## Calculated distance to the site's neighbours and change in volume per atom of point defects in crystals that contain sulfur

This table holds the distance to the site's neighbours and change in volume per atom of 14 point defects in crystals that contain sulfur. All values were computed in the unnamed plane-wave code at the PBE+D3(BJ) level.

| crystal | crystal structure | defect | mean distance to neighbours (Å) | change in volume (%) |
|---|---|---|---|---|
| VMoS4 | P-6m2 | P-doped, cell of 24 atoms | 2.417 | -1.149 |
| NbWSeS3 | P3m1 | 25% As | 2.563 | -0.607 |
| NbSbS4 | P-6m2 | 25% W | 2.444 | -0.573 |
| WMoS2O2 | P-6m2 | Sb-doped, −1% biaxial strain in the (0001) plane, cell of 24 atoms | 2.236 | -0.431 |
| Mo4Se3S5 | P3m1 | 5% As | 2.534 | -0.300 |
| W2Se3S | Cm | 8.33% Nb | 2.548 | -0.221 |
| GaS | R-3m | Cl-doped, +2.4% biaxial strain in the (0001) plane, cell of 64 atoms | 2.558 | -0.193 |
| Hf3Se5S | P3m1 | Br-doped, cell of 36 atoms | 2.780 | -0.157 |
| TaMoS4 | P-6m2 | W-doped, cell of 24 atoms | 2.415 | 0.091 |
| TaS3 | P2_1/m | Se-doped, cell of 48 atoms | 2.657 | 0.594 |
| Zr2TeSe2S | P3m1 | As-doped, cell of 36 atoms | 2.639 | 0.607 |
| W4SeS7 | P3m1 | 14.3% Cl | 2.578 | 0.995 |
| In4Te2SeS | P3m1 | Bi-doped, cell of 32 atoms | 2.859 | 1.303 |
| GaCuS2 | Pmn2_1 | Br-doped, cell of 32 atoms | 2.722 | 2.907 |

No crystal here has a distance to the site's neighbours above that of Bi-doped In4Te2SeS, which is 2.859 Å, and none has one below that of Sb-doped WMoS2O2, which is 2.236 Å. Sorting by change in volume per atom roughly sorts by distance to the site's neighbours as well, in the same direction. W-doped TaMoS4 and NbWSeS3 with 25% As go the other way. Although the change in volume per atom of W-doped TaMoS4 is larger (0.091 % versus -0.607 %), its distance to the site's neighbours of 2.415 Å is smaller than the 2.563 Å found for NbWSeS3 with 25% As.